For 9 crystals that contain boron, the density, volume per atom and formation energy are given in the following table. The values were obtained from calculations with PBE in VASP.

| crystal | structure | density (g/cm³) | volume per atom (Å³) | formation energy (eV/atom) |
|---|---|---|---|---|
| MoB2 | R-3m | 7.1 | 9.196 | -0.4464 |
| FeCoW4B4 | C2/m | 14.3 | 10.364 | -0.4449 |
| LaB5C | P4mm | 5.0 | 9.793 | -0.3361 |
| In4BSb4As | R3m | 5.5 | 31.441 | 0.1244 |
| ScAlB2N4 | P3m1 | 3.4 | 9.199 | -0.7795 |
| ScAlGaBP4 | Pm | 3.0 | 19.126 | -0.4088 |
| Ba2CdB6O12 | R-3 | 4.0 | 12.835 | -2.5066 |
| LaMg2B | P6_222 | 3.8 | 21.856 | 0.2309 |
| GaB2P3 | P3m1 | 3.5 | 14.505 | -0.1814 |

The smallest volume per atom in this set, 9.196 Å³, belongs to MoB2, and the largest volume per atom, 31.441 Å³, belongs to In4BSb4As. As a rule, crystals with a larger volume per atom are seen to have a higher formation energy as well, although there are exceptions. An exception to this tendency is formed by Ba2CdB6O12 and MoB2. The volume per atom of Ba2CdB6O12 is larger (12.835 Å³ against 9.196 Å³), yet its formation energy (-2.5066 eV/atom) is lower than that of MoB2 (-0.4464 eV/atom).